### Change in volume per atom and distance to the site's neighbours for a set of point defects in crystals that contain lead

Calculations with PET-OMat-S+D3(BJ), performed in UPET 0.3.1, yield the change in volume per atom and distance to the site's neighbours of the 13 point defects in crystals that contain lead listed below.

| crystal | crystal structure | defect | change in volume (%) | mean distance to neighbours (Å) |
|---|---|---|---|---|
| TiPb2S6 | P-3m1 | 16.7% N | -9.404 | 2.3147 |
| CsPbI3 | I4/mcm | 16.7% S | -8.556 | 2.6227 |
| SnPbI4 | R-3m | 25% Te | -7.353 | 3.0491 |
| SnPb3O6 | R-3 | 8.33% In | -0.977 | 2.1945 |
| PbTiO3 | P4mm | Se-doped, cell of 30 atoms | -0.426 | 2.5199 |
| SiPbAs2 | R3m | Al-doped, −1.5% biaxial strain in the (0001) plane, cell of 28 atoms | -0.339 | 2.4980 |
| CaPbF4 | P2_1/m | 6.25% O | -0.311 | 2.3398 |
| SiPbC2 | R3m | In-doped, −1% biaxial strain in the (0001) plane, cell of 28 atoms | -0.200 | 2.1761 |
| CdPbI4 | P3m1 | Au-doped, cell of 24 atoms | -0.172 | 3.0286 |
| PbO2 | Pa-3 | Bi-doped, cell of 48 atoms | 0.151 | 2.1726 |
| ScTaPb2O6 | Amm2 | Sb-doped, cell of 30 atoms | 0.204 | 2.0502 |
| PbBrF | P4/nmm | I-doped, cell of 24 atoms | 2.212 | 3.5176 |
| Si3Ge4Pb | Pm | 8.33% Bi | 3.018 | 2.7877 |

The largest change in volume per atom in the table belongs to Si3Ge4Pb with 8.33% Bi, with 3.018 %, and the smallest to TiPb2S6 with 16.7% N, with -9.404 %. No systematic dependence of the distance to the site's neighbours on the change in volume per atom can be discerned among the crystals listed. A mean change in volume per atom of -5.360 % is found for the 3 crystals that contain iodine, and one of -0.607 % for the rest.